### Point defects in crystals that contain carbon: distance to the site's neighbours, substitution energy and density of states near the Fermi level

Listed are 8 point defects in crystals that contain carbon together with their distance to the site's neighbours, substitution energy and density of states near the Fermi level. The values were calculated in VASP with r2SCAN.

\begin{tabular}{lrrrrr}
\hline
crystal & crystal structure & defect & mean distance to neighbours (Å) & substitution energy (eV) & DOS within 0.4 eV of the Fermi level (states/eV per atom) \\
\hline
TiTaCN & R3m & Bi-doped, cell of 28 atoms & 2.3586 & 7.464 & 0.304 \\
Nb2AsC & P6\_3/mmc & Bi-doped, cell of 32 atoms & 2.8134 & 2.549 & 0.354 \\
TaNb2CN2 & I4mm & P-doped, cell of 30 atoms & 2.4642 & 2.546 & 0.367 \\
Si3C & P3m1 & Al-doped, cell of 32 atoms & 2.3100 & 1.650 & 0.105 \\
HfTaC2 & R-3m & Nb-doped, cell of 28 atoms & 2.2592 & 0.131 & 0.263 \\
TiC & rock salt & Ta-doped, cell of 32 atoms & 2.1828 & 0.056 & 0.154 \\
NbWC & P4/nmm & Ta-doped, cell of 24 atoms & 2.2326 & -0.026 & 0.478 \\
HfTiCN & P4mm & O-doped, cell of 32 atoms & 2.2856 & -1.764 & 0.249 \\
\hline
\end{tabular}

At the upper end of the distance to the site's neighbours values stands Bi-doped Nb2AsC, with 2.8134 Å. At the lower end stands Ta-doped TiC, with 2.1828 Å. Crystals with a larger distance to the site's neighbours tend, on the whole, to have a higher substitution energy as well. One departure from this pattern concerns O-doped HfTiCN and Ta-doped TiC. The distance to the site's neighbours of O-doped HfTiCN is larger (2.2856 Å against 2.1828 Å), while its substitution energy is lower (-1.764 eV against 0.056 eV).

The energies listed apply to neutral defects, where atoms are exchanged with the pure elements.